None of the numbers below were measured. The mean nearest-neighbour distance and degree of spin polarisation near the Fermi level of these 9 crystals that contain platinum were calculated with PBE in the unnamed code.

```
crystal	structure	mean nearest-neighbour distance (Å)	degree of spin polarisation (%)
FeNi3PtIr3	P-4m2	2.58	6.3
MnPt	CsCl type	2.71	37.9
Co3NiPtSi5	P4mm	2.45	45.8
Fe4Ni3Pt	Cmmm	2.52	46.1
Fe2Co2Au3Pt	P4mm	2.59	50.5
FeNi3Pd3Pt	P-4m2	2.60	57.9
FeCuAuPt	Pmm2	2.67	63.1
CoNi2Pt	C2/m	2.53	72.3
Co3NiPt4	Im-3m	2.61	83.9
```

Co3NiPt4 has the highest degree of spin polarisation near the Fermi level in the table, at 83.9 %, and FeNi3PtIr3 the lowest, at 6.3 %. In this set, the degree of spin polarisation near the Fermi level does not follow the mean nearest-neighbour distance in any obvious way. FeNi3PtIr3 and Fe2Co2Au3Pt have nearly the same mean nearest-neighbour distance, 2.58 Å and 2.59 Å, but clearly different degrees of spin polarisation near the Fermi level: 6.3 % against 50.5 %. On average, the degree of spin polarisation near the Fermi level is 63.1 % for the 4 crystals that contain cobalt and 42.3 % for the others.